Mean nearest-neighbour distance and Poisson's ratio in a set of crystals of space group C2/m

For 12 crystals of space group C2/m, the mean nearest-neighbour distance and Poisson's ratio given below were calculated with SevenNet-l3i5 using SevenNet 0.13.0.

| crystal | mean nearest-neighbour distance (Å) | Poisson's ratio |
|---|---|---|
| NiCuPd2Sn4 | 2.61 | 0.42 |
| Zn2Cd5O7 | 2.23 | 0.36 |
| HfTiNb2C4 | 2.22 | 0.23 |
| Ti2TaVC4 | 2.14 | 0.24 |
| Ta2Nb3N5 | 2.17 | 0.37 |
| Ca2BiSbO6 | 2.12 | 0.33 |
| NaLi2Rh3O6 | 2.12 | 0.36 |
| Nb8Ag2O21 | 2.00 | 0.37 |
| Ta2Nb2CrN5 | 2.10 | 0.37 |
| Fe2Ni5 | 2.47 | 0.31 |
| Zr2HfN3 | 2.26 | 0.28 |
| Co5Ir | 2.49 | 0.31 |

In this table, the mean nearest-neighbour distance and the Poisson's ratio show no clear relation. Although the mean nearest-neighbour distance of Ti2TaVC4 (2.14 Å) is close to that of Ca2BiSbO6 (2.12 Å), their Poisson's ratios differ clearly: 0.24 against 0.33.